The numbers below are calculated, not measured: longitudinal speed of sound, elastic constant C44 and formation energy for 13 crystals of two elements, obtained with PBEsol in GPAW. The mean atomic mass is listed for reference. It is fixed by the composition, not computed.

```
crystal,mean atomic mass (u),longitudinal speed of sound (km/s),C44 (GPa),formation energy (eV/atom)
YN (rock salt),51.46,7.60,127.2,-1.87
SnO2 (rutile),50.24,6.74,90.9,-1.77
Ca2Sn (antifluorite),66.29,4.42,19.4,-0.64
Ba3Ge2 (P4_32_12),111.45,3.13,21.6,-0.57
NbSi2 (I4/mmm),49.69,8.08,191.2,-0.56
AlAs (zinc blende),50.95,5.82,50.9,-0.43
AlAs (wurtzite),50.95,5.77,30.8,-0.43
HfAl3 (Cu3Au type),64.86,5.61,77.6,-0.38
Al6Ru (R-3),37.57,7.17,75.5,-0.26
Mo3Ge (Pm-3n),90.12,6.51,112.8,-0.21
LiPd7 (Fm-3m),93.99,4.89,83.9,-0.15
FeCo3 (Cu3Au type),58.16,6.37,151.8,0.02
SiGe (zinc blende),50.36,6.34,68.4,0.03
```

- On the whole, elastic constant C44 and longitudinal speed of sound rise together here. Where the elastic constant C44 is higher, the longitudinal speed of sound is usually higher as well.
- LiPd7 and AlAs (zinc blende) go against the trend. The elastic constant C44 is higher for LiPd7 (83.9 GPa versus 50.9 GPa), but the longitudinal speed of sound of LiPd7 (4.89 km/s) is lower than that of AlAs (zinc blende) (5.82 km/s).
- The highest longitudinal speed of sound in the table belongs to NbSi2 (8.08 km/s). The lowest belongs to Ba3Ge2 (3.13 km/s).